Computed distance to the site's neighbours, density of states near the Fermi level and change in volume per atom of point defects in crystals that contain zirconium

We calculated the distance to the site's neighbours, density of states near the Fermi level and change in volume per atom of 6 point defects in crystals that contain zirconium with r2SCAN in the unnamed code. The table gives the values.

```
crystal   crystal structure                      defect  mean distance to neighbours (Å)  DOS within 0.4 eV of the Fermi level (states/eV per atom)  change in volume (%)
ZrHfV4                F-43m  Ti-doped, cell of 24 atoms                           3.0101                                                        1.9                  -0.9
Zr4HfN4                I4/m  Ta-doped, cell of 36 atoms                           2.2263                                                        0.4                  -0.8
Zr3O                 P6_322  Cl-doped, cell of 24 atoms                           2.4739                                                        0.6                   3.3
ZrHfN2                P-6m2  Ta-doped, cell of 36 atoms                           2.2312                                                        0.2                  -0.8
Zr2Al4C5               R-3m   B-doped, cell of 33 atoms                           2.0815                                                        0.2                   1.4
ZrN               rock salt                     3.7% Li                           2.3129                                                        0.3                  -0.5
```

Across the table, the density of states near the Fermi level was generally higher for crystals whose distance to the site's neighbours was larger. Comparing Ta-doped ZrHfN2 with Ta-doped Zr4HfN4 went against the tendency: the distance to the site's neighbours of Ta-doped ZrHfN2 was larger (2.2312 Å against 2.2263 Å), yet its density of states near the Fermi level was lower (0.2 states/eV per atom against 0.4 states/eV per atom). In this set, the distance to the site's neighbours was largest for Ti-doped ZrHfV4, with 3.0101 Å, and smallest for B-doped Zr2Al4C5, with 2.0815 Å.